### Calculated mean nearest-neighbour distance, Poisson's ratio and longitudinal speed of sound of crystals of space group R32 that contain oxygen

Calculations with r2SCAN in the unnamed plane-wave code give the mean nearest-neighbour distance, Poisson's ratio and longitudinal speed of sound of the 13 crystals of space group R32 that contain oxygen listed below.

```
crystal,mean nearest-neighbour distance (Å),Poisson's ratio,longitudinal speed of sound (km/s)
ScGaO3,1.99,0.311,8.061
ZnSnO3,2.03,0.347,6.203
YGaO3,2.06,0.332,6.885
ScAlO3,1.95,0.281,9.644
YAlO3,2.01,0.311,7.863
CdSnO3,2.11,0.350,5.692
GaInO3,2.03,0.323,6.692
LiTa2AgO6,2.03,0.289,5.732
YTlO3,2.22,0.360,5.052
YInO3,2.18,0.326,6.356
AlGaO3,1.89,0.277,8.886
ScInO3,2.10,0.319,7.104
AlInO3,1.97,0.303,7.554
```

The mean nearest-neighbour distance ranges from 1.89 Å for AlGaO3 to 2.22 Å for YTlO3. The mean nearest-neighbour distance and the Poisson's ratio tend to rise together: a larger mean nearest-neighbour distance usually comes with a higher Poisson's ratio. ScInO3 and ZnSnO3 go against the tendency. With 2.10 Å against 2.03 Å, the mean nearest-neighbour distance of ScInO3 is larger, while its Poisson's ratio, 0.319, is lower than that of ZnSnO3, 0.347. The mean nearest-neighbour distance grows step by step along YAlO3 2.01 Å, YGaO3 2.06 Å, YInO3 2.18 Å, YTlO3 2.22 Å, where a single element moves down its group.